## Refractive index, static permittivity, maximum zone-centre phonon frequency without LO shift and minimum direct gap computed for crystals of space group Fm-3m

We calculated the refractive index, static permittivity, maximum zone-centre phonon frequency without LO shift and minimum direct gap of 13 crystals of space group Fm-3m with PBEsol, using VASP 6.6.1. The results are listed below.

```
crystal     long-wavelength refractive index  static relative permittivity  max. phonon at Γ, no LO shift (cm⁻¹)  minimum direct gap (eV)
Cs2GeF6                                  1.5                             6                                570.15                    6.288
K2SiF6                                   1.4                             6                                724.39                    7.463
K2NaAlF6                                 1.4                             7                                582.58                    7.023
K2PtCl6                                  1.9                             8                                345.41                    1.696
SnF3                                     1.6                             9                                530.45                    3.134
Cs2NaInCl6                               1.7                             9                                285.67                    3.090
Cs2LiLaCl6                               1.7                            11                                274.93                    4.828
Na2LiAlH6                                1.9                            12                               1647.37                    2.626
Ba2MgSO6                                 2.1                            21                                678.56                    1.511
Ba2MgWO6                                 2.1                            21                                808.78                    2.923
Sr2TaAlO6                                2.1                            25                                858.64                    3.586
Sr2NbAlO6                                2.2                            27                                838.08                    3.031
Ba2ZnMoO6                                2.3                            37                                767.64                    2.382
```

The mean refractive index is 1.5 among the 4 crystals that contain fluorine and 2.0 among the rest. There is a tendency for the refractive index to be higher when the static permittivity is higher. Cs2LiLaCl6 and K2PtCl6 run counter to this tendency. The static permittivity of Cs2LiLaCl6 (11) exceeds that of K2PtCl6 (8), whereas the refractive index of Cs2LiLaCl6 (1.7) is lower than that of K2PtCl6 (1.9).